**Crystals of three elements compared by density of states near the Fermi level, formation energy and Fermi velocity**

Listed below are 8 crystals of three elements, each with its density of states near the Fermi level, formation energy and Fermi velocity, all calculated with WC as implemented in SIESTA.

```
crystal	structure	DOS within 0.2 eV of the Fermi level (states/eV per atom)	formation energy (eV/atom)	mean Fermi velocity (×10⁵ m/s)
TiNiSi2	P4/mmm	0.475	-0.5807	4.324
NbTeF2	P4/mmm	0.565	-1.8554	4.699
NbVC2	R-3m	0.435	-0.5721	4.854
ZnCuS2	C2/m	0.340	-0.3377	5.583
ZnNiCu2	P4/mmm	0.273	-0.1300	6.641
InPdSn2	P-3m1	0.408	-0.2877	7.383
AlNiCu2	F-43m	0.398	-0.3011	8.125
Ga2TeS	P4/mmm	0.345	-0.3377	9.048
```

In general, the formation energy decreases as the density of states near the Fermi level increases, although the correspondence is not strict. One departure concerns InPdSn2 and ZnCuS2. With a density of states near the Fermi level of 0.408 states/eV per atom, InPdSn2 exceeds ZnCuS2 (0.340 states/eV per atom), while its formation energy, at -0.2877 eV/atom, is higher than that of ZnCuS2, at -0.3377 eV/atom. Of the crystals listed, ZnNiCu2 has the highest formation energy, at -0.1300 eV/atom, and NbTeF2 the lowest formation energy, at -1.8554 eV/atom.